Using SIESTA, the work function and density of states near the Fermi level of 7 films with (11-20) faces were calculated with WC. The results are tabulated below. The calculations were performed on structures relaxed in advance with r2SCAN.

| crystal | crystal structure | film | work function (eV) | DOS within 0.2 eV of the Fermi level (states/eV per atom) |
|---|---|---|---|---|
| Lu(11-20) | hcp | 8.6 Å | 2.4 | 1.891 |
| TiSe(11-20) | NiAs type | 6.7 Å | 4.0 | 0.752 |
| Ca2N(11-20) | R-3m | 5.3 Å | 1.3 | 0.604 |
| TiMoC2(11-20) | R-3m | 7.6 Å | 3.9 | 0.576 |
| TaNbC2(11-20) | R-3m | 7.9 Å | 3.7 | 0.469 |
| CuAg(11-20) | R-3m | 5.5 Å | 4.2 | 0.388 |
| Al3NiPt(11-20) | P3m1 | 8.2 Å | 4.6 | 0.337 |

The density of states near the Fermi level ranges from 0.337 states/eV per atom for Al3NiPt(11-20) to 1.891 states/eV per atom for Lu(11-20). In general, the density of states near the Fermi level is lower where the work function is larger. An exception is seen for TiSe(11-20) and TaNbC2(11-20): TiSe(11-20) has the larger work function of the two (4.0 eV against 3.7 eV), yet its density of states near the Fermi level is higher (0.752 states/eV per atom against 0.469 states/eV per atom).